## Current results on band gaps for crystals of space group P4/mbm that contain oxygen

The table below lists the band gaps I have calculated so far for 7 crystals of space group P4/mbm that contain oxygen, using PBE in GPAW 26.7.0. Before these calculations, the structures had been relaxed with PBEsol. I list the mean atomic mass for reference. It comes from the chemical formula, not from the calculations.

| crystal | band gap (eV) | mean atomic mass (u) |
|---|---|---|
| Sr2ZrHfO6 | 3.9 | 54.09 |
| SrHfO3 | 3.7 | 62.82 |
| Sr2HfSnO6 | 3.1 | 56.84 |
| LiTaO3 | 2.5 | 47.18 |
| NaTaO3 | 2.4 | 50.39 |
| SrTiO3 | 1.9 | 36.70 |
| NaNbO3 | 1.7 | 32.78 |

Broadly, a crystal with a higher mean atomic mass also has a larger band gap in these results. The trend does not hold for SrHfO3 and Sr2ZrHfO6. Although the mean atomic mass of SrHfO3 is higher (62.82 u compared with 54.09 u), its band gap of 3.7 eV is smaller than the 3.9 eV of Sr2ZrHfO6.

Averaged over the 3 crystals that contain hafnium, the band gap is 3.6 eV. For the rest it is 2.1 eV. I find the largest band gap for Sr2ZrHfO6, at 3.9 eV, and the smallest band gap for NaNbO3, at 1.7 eV.